Computed minimum optical phonon frequency and density across crystals that contain sulfur

For this table we calculated the minimum optical phonon frequency and density of 12 crystals that contain sulfur, using PET-OMat-S as implemented in UPET 0.3.1.

```
crystal     structure  min. optical phonon at Γ (cm⁻¹)  density (g/cm³)
LiPSO            P3m1                             −277              2.7
HfTiS4          I-4m2                             −146              4.4
Ba3HfSn2S9       Cmmm                              −84              4.8
Cu4As2S        P4/mmm                              −72              6.0
Sn3SeS2          Immm                              −65              5.3
HgPb2S3          Immm                              −49              7.8
NaCu3Ru2S6       C2/m                              −31              4.2
TaSbS8           P422                               42              4.3
MgHgS2          P-4m2                               54              4.8
IrTeS              Cm                               66              9.3
Mg2SeS           P3m1                               69              2.7
MnSO4            Cmcm                               96              3.3
```

For these crystals, minimum optical phonon frequency and density vary largely independently of each other. In the phonon table below, a negative frequency stands for an imaginary one. An imaginary frequency means the structure is not stable in this form.